Calculations with LDA, carried out in CP2K 2026.2, provide the gap between filled and empty levels and maximum shift of a host atom of the 8 selenium vacancies listed in the table below.

```
crystal,crystal structure,defect,gap between filled and empty levels (eV),max. shift of a host atom (Å)
Mo2TeSe3,P3m1,"Se vacancy (site 3 of 3), cell of 23 atoms",0.000,0.04
BiSbTeSe2,–,"Se vacancy (next to 2 Bi and 1 Sb), sheet, cell of 19 atoms",0.396,0.15
InSe,R3m,"Se vacancy (site 2 of 2), cell of 27 atoms",0.549,0.38
Mg5ZnCdSe7,Imm2,"Se vacancy (site 2 of 7), cell of 27 atoms",0.633,1.06
Ge2SeS,–,"Se vacancy, sheet, cell of 31 atoms",0.812,0.60
Cd2TeSe,C222,"Se vacancy (site 2 of 2), cell of 23 atoms",0.855,0.83
Al2Se3,Cc,"Se vacancy (site 3 of 3), cell of 29 atoms",1.865,1.17
Zn2SeS,P-4m2,"Se vacancy, cell of 31 atoms",1.944,0.67
```

Among these crystals, the maximum shift of a host atom is largest for the Se vacancy in Al2Se3 (1.17 Å) and smallest for the Se vacancy in Mo2TeSe3 (0.04 Å). On the whole, the gap between filled and empty levels is larger where the maximum shift of a host atom is larger. The tendency does not hold for the Se vacancy in Mg5ZnCdSe7 and the Se vacancy in Zn2SeS. The maximum shift of a host atom is 1.06 Å for the Se vacancy in Mg5ZnCdSe7 and 0.67 Å for the Se vacancy in Zn2SeS, but the gap between filled and empty levels of the Se vacancy in Mg5ZnCdSe7, 0.633 eV, is smaller than the 1.944 eV of the Se vacancy in Zn2SeS.